The table below lists the band gap and ionisation energy of 10 films with (11-20) faces, calculated with LDA in GPAW. All structures used here had first been relaxed with PBEsol.

| crystal | crystal structure | film | band gap (eV) | ionisation energy (eV) |
|---|---|---|---|---|
| NaInSe2(11-20) | R-3m | 4.0 Å | 2.2 | 5.8 |
| AlBN2(11-20) | – | 7 Å, Al at the surface | 1.9 | 5.1 |
| Mg2BrCl3(11-20) | P-6m2 | 4.3 Å | 3.3 | 7.0 |
| Ga3SbAsP(11-20) | P3m1 | 4.1 Å | 1.4 | 5.4 |
| SiGePbC(11-20) | R3m | 3.8 Å | 0.8 | 4.9 |
| GaIn2Sb3(11-20) | P3m1 | 4.5 Å | 1.1 | 4.9 |
| B4PN3(11-20) | P3m1 | 5.4 Å | 1.0 | 5.2 |
| MgZnSe2(11-20) | P3m1 | 8.2 Å | 2.3 | 6.3 |
| GaN(11-20) | R-3m | 6.3 Å | 0.6 | 4.5 |
| Ga2AsP(11-20) | R3m | 7.8 Å | 1.0 | 5.3 |

Mg2BrCl3(11-20) shows the highest ionisation energy in the table (7.0 eV), while the lowest belongs to GaN(11-20) (4.5 eV). As a rule, though with some exceptions, the crystals with the higher ionisation energies also have the larger band gaps. For Ga2AsP(11-20) (ionisation energy 5.3 eV, band gap 1.0 eV) and AlBN2(11-20) (ionisation energy 5.1 eV, band gap 1.9 eV), the tendency fails: the higher ionisation energy belongs to Ga2AsP(11-20), yet its band gap is smaller. Among the 3 crystals that contain nitrogen, the ionisation energy averages 4.9 eV, while the others average 5.7 eV.